# Crystals of space group C2: calculated density, minimum direct gap and mean nearest-neighbour distance

Calculated density, minimum direct gap and mean nearest-neighbour distance are given below for 8 crystals of space group C2. All values were obtained with PBEsol using VASP.

| crystal | density (g/cm³) | minimum direct gap (eV) | mean nearest-neighbour distance (Å) |
|---|---|---|---|
| CdHg2Te3 | 8.245 | 0.59 | 2.744 |
| LaScHf2O7 | 6.359 | 4.34 | 2.006 |
| Mg3Zn2HgO6 | 5.473 | 0.94 | 1.995 |
| Si3Ge3N8 | 4.714 | 3.05 | 1.763 |
| Si3TeO8 | 3.026 | 3.89 | 1.649 |
| Si3SeO8 | 2.792 | 3.95 | 1.639 |
| Si3SO8 | 2.462 | 4.65 | 1.603 |
| Na4SiCS6 | 2.085 | 1.70 | 2.200 |

The minimum direct gap ranges from 0.59 eV for CdHg2Te3 to 4.65 eV for Si3SO8. Where the mean nearest-neighbour distance is larger, the minimum direct gap is usually smaller, although the relation is not strict. The tendency does not hold for LaScHf2O7 and Si3Ge3N8. Although LaScHf2O7 has a larger mean nearest-neighbour distance (2.006 Å, against 1.763 Å for Si3Ge3N8), its minimum direct gap of 4.34 eV is larger than the 3.05 eV of Si3Ge3N8.